Each row is one of 9 sheets that contain oxygen, with its calculated electron affinity, ionisation energy and band gap. The method was HSE06@PBE, and the program was GPAW. The structures were relaxed beforehand with r2SCAN+rVV10.

```
crystal            form  electron affinity (eV)  ionisation energy (eV)  band gap (eV)
SnPbO2         2 layers                    2.75                     4.7          1.973
GeO            2 layers                    3.21                     5.5          2.263
HfSnO3         2 layers                    2.16                     5.5          3.327
Hg2MoO4    single layer                    4.13                     7.7          3.529
CdH2O2         2 layers                    1.98                     5.6          3.636
NbSn2BiO6  single layer                    2.12                     6.1          3.931
SnPHO3         2 layers                    2.01                     6.6          4.610
MgH2O2     single layer                    0.95                     5.9          4.973
B2O3       single layer                    1.07                     8.7          7.586
```

Where the electron affinity is larger, the band gap is mostly smaller. Hg2MoO4 and SnPbO2 go against this. Hg2MoO4 has the larger electron affinity (4.13 eV against 2.75 eV) but the larger band gap (3.529 eV against 1.973 eV).